**Crystals that contain tungsten compared by density of states near the Fermi level and formation energy**

For 17 crystals that contain tungsten, the density of states near the Fermi level and formation energy were calculated with r2SCAN, using VASP, and the results are collected in the following table. The column of mean atomic mass is obtained from the formula of each crystal rather than from the calculations.

| crystal | structure | DOS within 0.2 eV of the Fermi level (states/eV per atom) | mean atomic mass (u) | formation energy (eV/atom) |
|---|---|---|---|---|
| WC2 | P6_222 | 0.307 | 69.29 | 1.2862 |
| Ag3W | Cu3Au type | 2.052 | 126.86 | 1.0672 |
| Au4W | I4/m | 0.909 | 194.34 | 0.4500 |
| WAs | I4_1md | 0.589 | 129.38 | 0.1475 |
| TaNb2AlW4 | P4/mmm | 0.775 | 141.14 | 0.0460 |
| NbW | Cmmm | 0.651 | 138.37 | -0.0484 |
| TaRu6W | P4/mmm | 0.985 | 121.40 | -0.1102 |
| TiCuPtW | P4mm | 0.961 | 122.58 | -0.1744 |
| TaWMoSi6 | Fmm2 | 0.257 | 69.92 | -0.3655 |
| Hf4WSi5 | R-3m | 0.207 | 103.82 | -0.3693 |
| Zr2TiWSi4 | Pmm2 | 0.397 | 65.81 | -0.4103 |
| WMo3N4 | C2/m | 0.412 | 65.96 | -0.4610 |
| ZrWN | Cm | 0.318 | 96.36 | -0.8470 |
| RbWN2F | P4/mmm | 0.317 | 63.26 | -0.8918 |
| RbWO3 | cubic perovskite | 0.210 | 63.46 | -2.2322 |
| TiWO4 | Cmmm | 0.590 | 49.28 | -2.6413 |
| KSrNbWO6 | F-43m | 0.235 | 49.95 | -2.7675 |

Within this set, the highest formation energy belongs to WC2 (1.2862 eV/atom), while the lowest formation energy is found for KSrNbWO6 (-2.7675 eV/atom). The table shows a broad tendency for the mean atomic mass to follow the formation energy: where the formation energy is higher, the mean atomic mass is usually higher too.

One departure concerns WC2 and NbW. With a formation energy of 1.2862 eV/atom, WC2 exceeds NbW (-0.0484 eV/atom), while its mean atomic mass, at 69.29 u, is lower than that of NbW, at 138.37 u. A similar exception is presented by Ag3W and TaNb2AlW4. Of the two, Ag3W has the higher formation energy (1.0672 eV/atom and 0.0460 eV/atom, respectively), while its mean atomic mass of 126.86 u is nonetheless lower than the value of 141.14 u obtained for TaNb2AlW4. The 3 crystals that contain oxygen have a mean formation energy of -2.5470 eV/atom, compared with -0.0486 eV/atom for the remainder.